Crystals that contain fluorine and their Young's modulus and band gap

I calculated the Young's modulus and band gap of 8 crystals that contain fluorine with BLYP, running SIESTA 5.4.2, and set out the values in the table below.

| crystal | structure | Young's modulus (GPa) | band gap (eV) |
|---|---|---|---|
| CaF2 | fluorite | 93.29 | 7.01 |
| CsRbSiF6 | F-43m | 17.09 | 6.96 |
| MgF2 | fluorite | 126.92 | 6.06 |
| ScF3 | ReO3 type | 97.75 | 6.00 |
| CsRbGeF6 | F-43m | 11.88 | 5.58 |
| InF3 | ReO3 type | 87.35 | 3.07 |
| Cs2IF | P4/mbm | 10.91 | 2.97 |
| Cs4HI2F | Cmmm | 11.39 | 2.88 |

A higher Young's modulus goes, in most cases, with a larger band gap. I note an exception in MgF2 and CaF2. Although MgF2 has a higher Young's modulus (126.92 GPa) than CaF2 (93.29 GPa), its band gap of 6.06 eV is smaller than the 7.01 eV found for CaF2. I find another exception in ScF3 and CsRbSiF6. With a Young's modulus of 97.75 GPa, ScF3 exceeds CsRbSiF6 (17.09 GPa), but the band gap of ScF3, 6.00 eV, is smaller than the 6.96 eV found for CsRbSiF6. I have separated the 4 crystals that contain caesium from the rest. Their mean Young's modulus is 12.82 GPa, against 101.33 GPa for the others. Of the crystals in the table, MgF2 has the highest Young's modulus, 126.92 GPa, and Cs2IF the lowest, 10.91 GPa.